The table below gives calculated phonon-limited resistivity at 300 K and volume per atom for 7 crystals that contain tungsten, obtained with PBEsol as implemented in the unnamed plane-wave code.

```
crystal           resistivity from phonons at 300 K (μΩ cm)  volume per atom (Å³)
W2C (P-31m)                                           38.74                 12.33
WMoN (Imma)                                           38.30                 11.94
Ti3Al2WC2 (P3m1)                                      33.81                 13.36
WN (Cm)                                               24.01                 10.75
TaWSi2Ge2 (P4mm)                                      16.61                 14.60
WMo2 (P-3m1)                                           5.37                 15.44
NbW (CsCl type)                                        3.99                 16.47
```

There is a broad tendency for a higher phonon-limited resistivity at 300 K to go with a smaller volume per atom. The trend does not hold for W2C and WN. Although W2C has the higher phonon-limited resistivity at 300 K of the two (38.74 μΩ cm versus 24.01 μΩ cm), its volume per atom of 12.33 Å³ is larger than that of WN (10.75 Å³). The highest phonon-limited resistivity at 300 K in the table belongs to W2C (38.74 μΩ cm), and the lowest to NbW (3.99 μΩ cm).